Calculated substitution energy and distance to the site's neighbours of silicon-doped crystals that contain nitrogen

The table lists the substitution energy and distance to the site's neighbours of 8 silicon-doped crystals that contain nitrogen, which we calculate with PET-OMat-S in UPET.

```
crystal   crystal structure                      defect  substitution energy (eV)  mean distance to neighbours (Å)
Al2Ga3N5                 Cm  Si-doped, cell of 30 atoms                      0.86                            1.796
YSc4N5                 R-3m  Si-doped, cell of 30 atoms                      5.92                            2.522
Zr2CN                  R-3m  Si-doped, cell of 32 atoms                      3.03                            2.480
B3PN2                  P3m1  Si-doped, cell of 24 atoms                      1.24                            1.952
Li2PNO2              Cmc2_1  Si-doped, cell of 36 atoms                      0.55                            1.688
ScInN2               P4/mmm  Si-doped, cell of 32 atoms                     -1.15                            2.077
NbN                  I4_1md  Si-doped, cell of 36 atoms                      4.49                            2.403
Al2GaN3                  Cm  Si-doped, cell of 24 atoms                      1.65                            1.799
```

The largest value of the distance to the site's neighbours belongs to Si-doped YSc4N5 (2.522 Å) and the smallest to Si-doped Li2PNO2 (1.688 Å). Sorting by distance to the site's neighbours, we find that the substitution energy mostly rises along with it. Si-doped ScInN2 departs from this tendency. Its distance to the site's neighbours is larger than that of Si-doped Al2Ga3N5 (2.077 Å against 1.796 Å), but its substitution energy is lower (-1.15 eV against 0.86 eV).

The protocol considers neutral defects only and references their energies to the pure elements for the exchanged atoms.